Table of band gap on the k-point mesh and lattice parameter a for crystals of space group Fm-3m that contain fluorine

The band gap on the k-point mesh and lattice parameter a in this table belong to 14 crystals of space group Fm-3m that contain fluorine and result from calculations with PBE+U in VASP. Zero stands for any gap under 0.1 eV.

```
crystal    gap on the k-point mesh (eV)  a (Å)
Rb2NiAgF6                           0.0   8.56
NaTl2NiF6                           0.0   8.41
Cr3PbO4F6                           0.0  10.51
Rb2FeCoF6                           0.3   8.43
CrInTl2F6                           2.3   9.08
K2LiNiF6                            2.3   8.06
Zr3CoO4F6                           2.6  10.82
K2CrAgF6                            2.7   8.70
LiTl2FeF6                           2.8   8.39
RbCrTl2F6                           3.4   9.20
Rb2LiCrF6                           4.1   8.34
Cs2RbFeF6                           4.1   9.38
K2NaFeF6                            4.1   8.46
Cs2KCrF6                            4.3   9.18
```

This set of crystals shows no clear link between lattice parameter a and band gap on the k-point mesh. If you average the lattice parameter a over the 3 crystals that contain lithium, you get 8.26 Å. For the remaining crystals you get 9.16 Å.

Keep in mind that the calculations say nothing about whether each crystal can actually be made, and some exist only on paper.